This data set lists the density, formation energy and volume per atom of 7 crystals that contain vanadium, all calculated with r2SCAN in VASP.

```
crystal    structure  density (g/cm³)  formation energy (eV/atom)  volume per atom (Å³)
V3Au      Cu3Au type            10.18                      0.0394                14.271
VW3Si7Ge          Cm             8.97                     -0.2777                13.440
V3Cr3Si2         R32             6.35                     -0.3834                11.939
V4Pd5Pt3          C2            12.82                     -0.4248                14.265
VMo3N4         P-3m1             8.45                     -0.7248                 9.703
V4AsPC2        P-6m2             6.07                     -0.7323                11.415
VInO4           P2/c             5.77                     -2.2603                11.027
```

The volume per atom ranges from 9.703 Å³ for VMo3N4 up to 14.271 Å³ for V3Au. A higher formation energy mostly goes together with a larger volume per atom in this set, with some exceptions. Set against V4Pd5Pt3, VW3Si7Ge breaks the pattern: with -0.2777 eV/atom its formation energy is higher than the -0.4248 eV/atom of V4Pd5Pt3, but with 13.440 Å³ its volume per atom is smaller than the 14.265 Å³ of V4Pd5Pt3.